Volume per atom, maximum atomic spin moment and formation energy of crystals that contain oxygen

The volume per atom, maximum atomic spin moment and formation energy below are computed values. We got them with RPBE in VASP 6.6.1, for 10 crystals that contain oxygen. RPBE volumes usually come out a bit above measured ones. So expect densities a bit too low.

```
crystal,structure,volume per atom (Å³),max. spin moment of an atom (μB),formation energy (eV/atom)
CdCu2O3,P3m1,13.9,0.508,-0.46
HfRuSn2O6,P4/mmm,13.6,1.188,-1.46
FeRuBi2O6,R3,13.3,3.735,-0.93
LaFe2BiO6,R3,13.0,3.763,-1.69
InFe2BiO6,R3,12.6,3.791,-1.15
SrFeCO2,P4/mmm,12.4,2.268,-0.69
ScFe2BiO6,R3,12.3,3.780,-1.64
AlFe2BiO6,R3,11.6,3.775,-1.46
Ti2FeRuO6,R3,10.8,3.554,-1.90
VO2,rutile,10.3,1.075,-2.17
```

What about the volume per atom and the maximum atomic spin moment? In this table I don't see a clear link between them. Which crystal has the largest maximum atomic spin moment? That's InFe2BiO6, at 3.791 μB. The smallest belongs to CdCu2O3, at 0.508 μB.